We calculated the volume per atom, band gap and effective hole mass of 6 crystals that contain zirconium with PBE, using VASP, and the results are collected in the following table. Unlike the other columns, the mean atomic mass is determined by the formula alone and is not a result of the calculations.

```json
[
  {"crystal": "Li2ZrNiO4 (C2/m)", "volume per atom (Å³)": 10.07, "mean atomic mass (u)": 28, "band gap (eV)": 1.259, "hole mass (mₑ)": 1.40},
  {"crystal": "Zr2N2O (Cc)", "volume per atom (Å³)": 13.07, "mean atomic mass (u)": 45, "band gap (eV)": 2.063, "hole mass (mₑ)": 1.14},
  {"crystal": "Na2ZrAlBO6 (R3m)", "volume per atom (Å³)": 13.30, "mean atomic mass (u)": 25, "band gap (eV)": 3.010, "hole mass (mₑ)": 1.85},
  {"crystal": "ZrHfTiNi3Sn3 (Cm)", "volume per atom (Å³)": 18.69, "mean atomic mass (u)": 94, "band gap (eV)": 0.416, "hole mass (mₑ)": 0.70},
  {"crystal": "ZrAg2WS6 (R3)", "volume per atom (Å³)": 20.86, "mean atomic mass (u)": 68, "band gap (eV)": 0.313, "hole mass (mₑ)": 0.81},
  {"crystal": "Zr3HfSe8 (P-4m2)", "volume per atom (Å³)": 24.17, "mean atomic mass (u)": 90, "band gap (eV)": 0.376, "hole mass (mₑ)": 0.27}
]
```

In general, a larger effective hole mass is accompanied by a larger band gap. An exception is Li2ZrNiO4: its effective hole mass (1.40 mₑ) is larger than that of Zr2N2O (1.14 mₑ), yet its band gap (1.259 eV) is smaller than that of Zr2N2O (2.063 eV). The largest band gap in the table is that of Na2ZrAlBO6, at 3.010 eV, whereas ZrAg2WS6, at 0.313 eV, has the smallest. The densities given here may be slightly low, since PBE usually gives volumes somewhat larger than measured.